# Crystals of three elements: density of states near the Fermi level and formation energy

In this exercise we examine 10 crystals of three elements. The table reports their density of states near the Fermi level and formation energy, each calculated with PBEsol as implemented in VASP.

```
crystal            DOS within 0.2 eV of the Fermi level (states/eV per atom)  formation energy (eV/atom)
Si3Ge3Sn4 (R3m)                                                         0.12                        0.12
Ag2AuSb (P-6m2)                                                         0.34                        0.12
In5Sb4P (R3m)                                                           0.05                       -0.07
TiRu6Mo (P-6m2)                                                         1.26                       -0.12
GaAlAs2 (R-3m)                                                          0.50                       -0.13
TiNi4W (C2/m)                                                           0.61                       -0.28
NbWSi2 (Pmc2_1)                                                         0.67                       -0.34
LiGa2Pt (Heusler)                                                       0.22                       -0.64
MnHO2 (Cmcm)                                                            0.37                       -1.44
MgAl2O4 (I4/mmm)                                                        0.07                       -2.00
```

No consistent connection between the formation energy and the density of states near the Fermi level can be discerned in these data.